**Results for films with (11-20) faces that contain sulfur: ionisation energy and band gap**

Calculated ionisation energy and band gap for 9 films with (11-20) faces that contain sulfur are given in the table. The calculations used LDA as implemented in PySCF. These values refer to structures relaxed beforehand with PBEsol.

| crystal | crystal structure | film | ionisation energy (eV) | band gap (eV) |
|---|---|---|---|---|
| Cd2SeS(11-20) | P3m1 | 4.2 Å | 6.17 | 2.270 |
| Hg5Se4S(11-20) | R3m | 8.6 Å | 5.50 | 0.533 |
| CdHgTeS(11-20) | R3m | 6.6 Å | 5.43 | 0.968 |
| In2CS(11-20) | P3m1 | 7.6 Å | 5.30 | 0.452 |
| Ge2SnS3(11-20) | P3m1 | 7.7 Å | 5.09 | 0.834 |
| Cd2SnPb2S5(11-20) | R3m | 8.0 Å | 5.03 | 1.260 |
| Sn2PbS3(11-20) | P-3m1 | 4.1 Å | 5.01 | 1.265 |
| SnPbSeS(11-20) | R3m | 4.2 Å | 4.95 | 1.220 |
| Pb2SeS(11-20) | R-3m | 8.5 Å | 4.86 | 1.028 |

Of the crystals listed, Cd2SeS(11-20) has the largest band gap, at 2.270 eV, while In2CS(11-20) has the smallest, at 0.452 eV. Comparing the ionisation energy with the band gap across the table, no consistent relation emerges. Of the crystals listed, 3 contain cadmium. Their mean band gap is 1.499 eV, while the others have a mean of 0.889 eV.